**Computed work function and density of states near the Fermi level of films with (100) faces**

Using VASP 6.6.1 at the PBE level, we obtain the work function and density of states near the Fermi level of 10 films with (100) faces, listed in the table.

\begin{tabular}{lrrrr}
\hline
crystal & crystal structure & film & work function (eV) & DOS within 0.2 eV of the Fermi level (states/eV per atom) \\
\hline
NiPt(100) & C2/m & 8.7 Å & 5.410 & 1.647 \\
Fe2Co5(100) & – & 8 Å, Fe at the surface & 4.268 & 1.213 \\
CsRb(100) & P4/mmm & 13.9 Å & 2.127 & 1.140 \\
TaW(100) & – & 8 Å, Ta at the surface & 3.970 & 1.037 \\
IrO2(100) & – & 11 Å, O at the surface & 6.122 & 0.818 \\
V3B2(100) & P4/mbm & 11.5 Å & 4.093 & 0.636 \\
TaWSi2GeSn(100) & – & 8 Å, Sn at the surface & 4.521 & 0.579 \\
CaCo2P2(100) & I4/mmm & 5.8 Å & 4.016 & 0.506 \\
Ba2PdO3(100) & – & 10 Å, Ba at the surface & 2.494 & 0.326 \\
Li3Be5In2As5(100) & – & 9 Å, In at the surface & 4.130 & 0.173 \\
\hline
\end{tabular}

In this table the work function and the density of states near the Fermi level show no clear relation. The density of states near the Fermi level spans from 0.173 states/eV per atom for Li3Be5In2As5(100) to 1.647 states/eV per atom for NiPt(100).